For 8 boron-doped crystals, change in volume per atom and distance to the site's neighbours were calculated with r2SCAN, using the unnamed code. The table gives the results.

```
crystal   crystal structure                     defect  change in volume (%)  mean distance to neighbours (Å)
SiGe6Sn                P3m1  B-doped, cell of 32 atoms                −2.702                             2.20
Ti7WC4                  R3m  B-doped, cell of 24 atoms                 1.337                             2.14
MoSi2                P6_222  B-doped, cell of 27 atoms                −1.505                             2.55
Si3Ge                 P-4m2  B-doped, cell of 32 atoms                −2.871                             2.07
In2Ge2O7               C2/m  B-doped, cell of 33 atoms                −3.413                             1.49
MgGeN2               Pna2_1  B-doped, cell of 32 atoms                −3.089                             1.62
GaN             zinc blende  B-doped, cell of 32 atoms                −3.648                             1.65
ZnS                  P6_3mc  B-doped, cell of 32 atoms                −2.352                             2.01
```

Mostly, the change in volume per atom is larger in crystals whose distance to the site's neighbours is larger. Against the trend, B-doped SiGe6Sn has a larger distance to the site's neighbours than B-doped Ti7WC4, 2.20 Å against 2.14 Å, and a change in volume per atom that is smaller, −2.702 % against 1.337 %.